What you see in the table are the mean nearest-neighbour distance and surface energy of 6 films that contain carbon, calculated with SevenNet-0 using SevenNet.

```
crystal,crystal structure,film,mean nearest-neighbour distance (Å),surface energy (J/m²)
ZrHfCN(11-20),R3m,8.1 Å,2.201,2.583
SiGeC(010),C2/m,5.1 Å,1.776,0.548
TaNbC2(100),C2/m,15.7 Å,2.189,2.746
ZrHf2CN2(010),Imm2,4.5 Å,2.173,1.301
CaCN2(11-20),R-3m,5.6 Å,1.517,0.598
Hf2CN(10-10),P-3m1,5.5 Å,2.226,2.024
```

Of all the crystals here, Hf2CN(10-10) has the largest mean nearest-neighbour distance, at 2.226 Å, and CaCN2(11-20) has the smallest, at 1.517 Å. Roughly speaking, the crystals that have the higher surface energy are also the ones with the larger mean nearest-neighbour distance, though there are exceptions. Not every pair fits. For TaNbC2(100) the surface energy is 2.746 J/m² and for Hf2CN(10-10) it is 2.024 J/m², so TaNbC2(100) is ahead there. Its mean nearest-neighbour distance, however, is smaller: 2.189 Å for TaNbC2(100), 2.226 Å for Hf2CN(10-10).